# Point defects in crystals that contain carbon: density of states near the Fermi level and outward shift of the neighbours

For 9 point defects in crystals that contain carbon, the density of states near the Fermi level and outward shift of the neighbours were calculated with r2SCAN, using the unnamed plane-wave code, and are given in the following table.

\begin{tabular}{lrrrr}
\hline
crystal & crystal structure & defect & DOS within 0.4 eV of the Fermi level (states/eV per atom) & mean outward shift of neighbours (Å) \\
\hline
Si6GeC5 & Pmm2 & Ge-on-C antisite (site 1 of 3), cell of 48 atoms & 0.1 & 0.296 \\
HfTa2NbC4 & C2/m & Hf vacancy, cell of 31 atoms & 0.2 & 0.041 \\
TiTaC2 & R-3m & Ti-on-Ta antisite, cell of 28 atoms & 0.3 & -0.013 \\
Ti3CN2 & C2/m & Ti vacancy (site 1 of 4), cell of 35 atoms & 0.3 & 0.088 \\
NbSiC2 & P6\_3mc & Si-on-Nb antisite, cell of 32 atoms & 0.3 & -0.169 \\
Hf2Ta2NbC5 & R3m & Hf-on-Ta antisite (site 1 of 2), cell of 30 atoms & 0.3 & 0.028 \\
Si2GeSnC2 & P3m1 & Ge-on-Si antisite (next to 4 C), cell of 24 atoms & 0.1 & 0.088 \\
Si4Ge3C & P-43m & Ge-on-C antisite, cell of 32 atoms & 0.0 & 0.384 \\
ZrTa3C4 & P2\_1/m & C vacancy (next to 5 Ta and 1 Zr), cell of 31 atoms & 0.3 & 0.064 \\
\hline
\end{tabular}

Crystals with a larger outward shift of the neighbours tend to have a lower density of states near the Fermi level. A counterexample is provided by the Ti vacancy in Ti3CN2 and the Hf vacancy in HfTa2NbC4. The outward shift of the neighbours is 0.088 Å for the Ti vacancy in Ti3CN2 and 0.041 Å for the Hf vacancy in HfTa2NbC4, so that of the Ti vacancy in Ti3CN2 is larger. The density of states near the Fermi level is 0.3 states/eV per atom for the Ti vacancy in Ti3CN2 and 0.2 states/eV per atom for the Hf vacancy in HfTa2NbC4, so that of the Ti vacancy in Ti3CN2 is higher. Of the crystals listed, 3 contain germanium. Their mean outward shift of the neighbours is 0.256 Å, while that of the others is 0.006 Å.